The table below lists the net spin moment per atom and formation energy of 10 crystals that contain cobalt, all calculated with vdW-DF-cx in SIESTA.

| crystal | structure | net moment per atom (μB) | formation energy (eV/atom) |
|---|---|---|---|
| Co2Ag | CdI2 type | 1.10 | 0.3071 |
| In2Co3 | P-3m1 | 0.69 | 0.2483 |
| CoPd | R-3m | 0.00 | 0.1756 |
| CoRh | R-3m | 0.00 | 0.0932 |
| MnFeCoPd | Pmmm | 2.15 | 0.0920 |
| Co7Pd | Fmmm | 1.47 | 0.0686 |
| CoPt | R-3m | 0.00 | 0.0479 |
| CoNiPdPt | Pmmm | 0.83 | 0.0089 |
| FeCoNiPd | Pmmm | 1.38 | −0.0020 |
| CoRuSi | half-Heusler | 0.47 | −0.0079 |

The formation energy is highest for Co2Ag (0.3071 eV/atom) and lowest for CoRuSi (−0.0079 eV/atom). If you compare the formation energy with the net spin moment per atom crystal by crystal, no clear trend appears.